## Densities of states near the Fermi level in crystals of space group F-43m

Using VASP 6.6.1 and PBEsol, I worked out the densities of states near the Fermi level of 6 crystals of space group F-43m. The results are gathered in the table. All structures were first relaxed with PBE, and the calculations start from those. The mean atomic mass in the table follows from the formula alone, not from any calculation.

| crystal | mean atomic mass (u) | DOS within 0.2 eV of the Fermi level (states/eV per atom) |
|---|---|---|
| ScTaMo4 | 102 | 0.5 |
| SrCaTiNbO6 | 36 | 0.2 |
| BaSrTiRuO6 | 47 | 0.3 |
| MnAlPtSn | 99 | 0.6 |
| Li2AgSn | 60 | 0.3 |
| SiSnSe4 | 77 | 1.8 |

The mean atomic mass and the density of states near the Fermi level largely move in step: the higher the one, the higher the other, as a rule. ScTaMo4 and SiSnSe4 break the pattern. With 102 u, ScTaMo4 has the higher mean atomic mass (against 77 u for SiSnSe4), while its density of states near the Fermi level of 0.5 states/eV per atom is lower than the 1.8 states/eV per atom of SiSnSe4.

Averaging the density of states near the Fermi level gives 0.9 states/eV per atom for the 3 crystals that contain tin and 0.3 states/eV per atom for all the others. The highest density of states near the Fermi level in the table belongs to SiSnSe4, at 1.8 states/eV per atom, and the lowest to SrCaTiNbO6, at 0.2 states/eV per atom.